Calculated formation energy, Poisson's ratio and elastic constant C44 of crystals that contain hafnium

This table covers 13 crystals that contain hafnium. Its columns give the formation energy, Poisson's ratio and elastic constant C44, computed with PET-MAD-S 1.6 using UPET.

```
crystal,structure,formation energy (eV/atom),Poisson's ratio,C44 (GPa)
Hf2TiC2N,I4mm,-1.4140,0.1865,150
HfIr3,Cu3Au type,-0.8454,0.2104,220
Zr2Hf2C3N,R-3m,-1.3511,0.2132,167
Zr2HfTi2N5,R-3m,-1.9410,0.2363,179
ZrHfTiN3,P3m1,-1.9425,0.2387,178
Mg4HfN4,P-43m,-0.9547,0.2392,83
ZrHfN2,P4/nmm,-1.9488,0.2449,97
ZrHfN2,P4mm,-1.9488,0.2455,99
HfVSiN,R3m,-0.8746,0.2962,97
HfAgGe,I4/mmm,-0.4233,0.3101,41
HfRuWC,P-6m2,-0.3034,0.3104,71
HfTa2N3,P-3m1,-1.3147,0.3263,167
HfV4C3,P6_3/mmc,-0.5137,0.4200,9
```

- In the table, HfIr3 has the highest elastic constant C44. That value is 220 GPa. At the other end sits HfV4C3, with 9 GPa.
- The Poisson's ratio and the elastic constant C44 tend to go opposite ways. A higher Poisson's ratio usually comes with a lower elastic constant C44. There can be exceptions.
- HfTa2N3 and Mg4HfN4 break the pattern. The Poisson's ratio of HfTa2N3 is higher: 0.3263 against 0.2392. But its elastic constant C44 is higher: 167 GPa against 83 GPa.
- Take ZrHfTiN3 and Mg4HfN4. The Poisson's ratio barely differs, 0.2387 versus 0.2392. The elastic constant C44 does differ, 178 GPa versus 83 GPa.